Computed band gaps of crystals of space group Fm-3m that contain antimony

The following table reports calculated values of the band gaps for 9 crystals of space group Fm-3m that contain antimony, obtained at the LDA level in FLEUR. The geometries entering these calculations stem from an earlier relaxation with PBEsol. Unlike the other entries, the mean atomic mass is taken from the formula rather than from the calculations.

| crystal | band gap (eV) | mean atomic mass (u) |
|---|---|---|
| Pt7Sb | 0.000 | 185.92 |
| Sr2CuSbO6 | 0.000 | 45.65 |
| Na3Sb | 0.374 | 47.68 |
| Li3Sb | 0.743 | 35.65 |
| Ba2AlSbO6 | 1.494 | 51.94 |
| Sr2AlSbO6 | 2.150 | 42.00 |
| K2TaSbO6 | 2.540 | 47.69 |
| Ca2AlSbO6 | 2.651 | 32.49 |
| Cs2NaSbCl6 | 2.898 | 62.33 |

Replacing one element by the next heavier member of its group, as in Ca2AlSbO6 2.651 eV, Sr2AlSbO6 2.150 eV, Ba2AlSbO6 1.494 eV, lowers the band gap each time. Across the table, the mean atomic mass and the band gap appear largely unrelated. Na3Sb and K2TaSbO6 have nearly the same mean atomic mass, 47.68 u and 47.69 u, but clearly different band gaps, 0.374 eV and 2.540 eV.